Calculated density, band gap and volume per atom for crystals that contain selenium

The unnamed code was used to calculate the density, band gap and volume per atom of 16 crystals that contain selenium with r2SCAN+D3(BJ), and the results were entered in the table.

```
crystal         structure  density (g/cm³)  band gap (eV)  volume per atom (Å³)
ZnSe          zinc blende            5.360          1.939                 22.36
AlIn3Se4               P1            5.387          1.595                 26.48
H16Se2C11             P-1            1.880          1.556                  9.33
W2MoSeS5               Cm            7.058          1.081                 18.37
InBiSe3               R3m            6.853          1.058                 27.17
WMo3Se8              Imm2            7.454          1.002                 20.48
Bi2TeSe2             R-3m            7.575          0.998                 30.84
GaIn5Se6               Cm            5.388          0.880                 28.71
W2Se3S              P-3m1            8.877          0.820                 19.85
Zn2Al2Se5           P-3m1            4.829          0.820                 22.15
BiSbSe2S             P2/m            6.385          0.327                 27.08
BeCu2GeTe3Se           P1            5.858          0.184                 23.76
TaMo3Se8               Cm            7.362          0.000                 20.69
Cu2ZnSnSe4          I-42m            5.734          0.000                 22.70
Nb2W2Se7S            P3m1            7.530          0.000                 20.92
TiSe2           CdI2 type            5.231          0.000                 21.78
```

Between the density and the band gap, the table revealed no consistent tendency. Divided into the 4 crystals that contain tungsten and the remaining ones, the table gave mean values of density of 7.730 g/cm³ and 5.654 g/cm³.